**Distance to the site's neighbours and change in volume per atom for a set of point defects in crystals that contain bismuth**

Listed below are the distance to the site's neighbours and change in volume per atom of 8 point defects in crystals that contain bismuth, as calculated in Quantum ESPRESSO with PBE+D3(BJ).

```
crystal,crystal structure,defect,mean distance to neighbours (Å),change in volume (%)
Ca3BiN,Pm-3m,25% Sn,3.400,-0.101
Bi2TeSe,P3m1,"S-doped, cell of 36 atoms",3.068,-1.208
BiTe,P-3m1,"Sb-doped, cell of 36 atoms",2.987,-0.308
PbBi2Sb2Te7,P3m1,"Mg-doped, cell of 36 atoms",2.977,-0.977
BiSb3Se6,R3m,4.17% Br,2.976,1.303
BiSI,Pnma,"Se-doped, cell of 24 atoms",2.815,0.971
BiSBr,Pnma,"Cd-doped, cell of 24 atoms",2.752,-0.494
BiSCl,Pnma,25% P,2.685,-0.406
```

The change in volume per atom does not appear to follow the distance to the site's neighbours in any consistent way across this set of crystals.